Results for films that contain indium: band gap, ionisation energy and electron affinity

Each row gives the calculated band gap, ionisation energy and electron affinity for one of 7 films that contain indium. The calculations used PBEsol, run in PySCF 2.15.1. The crystal structures were relaxed beforehand with r2SCAN.

```
crystal           crystal structure    film  band gap (eV)  ionisation energy (eV)  electron affinity (eV)
Sc3InN4(100)                 I4/mmm   4.5 Å           1.35                    4.05                   2.707
KInS2(11-20)                   R-3m   7.9 Å           2.35                    5.10                   2.755
In5Sb3As2(11-20)                R3m   9.0 Å           0.74                    4.61                   3.873
In3SbAsP(100)                  Imm2   8.9 Å           0.63                    4.72                   4.098
AlIn2Sb2As(010)                Imm2  13.2 Å           0.36                    4.54                   4.177
InBSb2(11-20)                  P3m1   8.1 Å           0.21                    4.43                   4.213
In2AgAsSe2(100)               I-4m2   4.3 Å           0.28                    4.65                   4.363
```

The band gap ranges from 0.21 eV for InBSb2(11-20) to 2.35 eV for KInS2(11-20). A larger electron affinity generally goes with a smaller band gap. KInS2(11-20) and Sc3InN4(100) depart from this. KInS2(11-20) has the larger electron affinity (2.755 eV against 2.707 eV), yet its band gap is larger (2.35 eV against 1.35 eV). Dividing the table by whether the crystals contain antimony gives 4 crystals with a mean band gap of 0.48 eV and a remainder with a mean of 1.33 eV.